# Crystals of four elements: formation energy, longitudinal speed of sound and Debye temperature

The table gives calculated values for 10 crystals of four elements. It shows the formation energy, longitudinal speed of sound and Debye temperature. We used MACE-MPA-0 in MACE 0.3.16 for all of them.

```
crystal      structure  formation energy (eV/atom)  longitudinal speed of sound (km/s)  elastic Debye temperature (K)
LaYAu2O4         P-6m2                      -2.330                                 4.3                            241
Zn6TeSe3S2          Pm                      -0.686                                 4.3                            264
CoNiRuSi6         Imm2                      -0.398                                 6.4                            347
Ca6AuSiN2        Fm-3m                      -0.750                                 5.3                            361
ZrHf2TiO2         C2/m                      -1.770                                 5.2                            363
MgGeAsN           P3m1                      -0.404                                 5.5                            371
Ba2ZrRuO6        Fm-3m                      -2.658                                 6.4                            482
ZrHfGe2O8         P422                      -2.686                                 6.7                            495
Ti3Ta3Al2C4       P3m1                      -0.748                                 6.6                            545
YScAlN3             Pm                      -1.463                                 7.6                            621
```

Crystals with a higher Debye temperature mostly have a higher longitudinal speed of sound as well. This is a trend, not a strict rule. ZrHf2TiO2 and CoNiRuSi6 go against this trend. The Debye temperature of ZrHf2TiO2 is higher (363 K against 347 K). But its longitudinal speed of sound is lower (5.2 km/s against 6.4 km/s).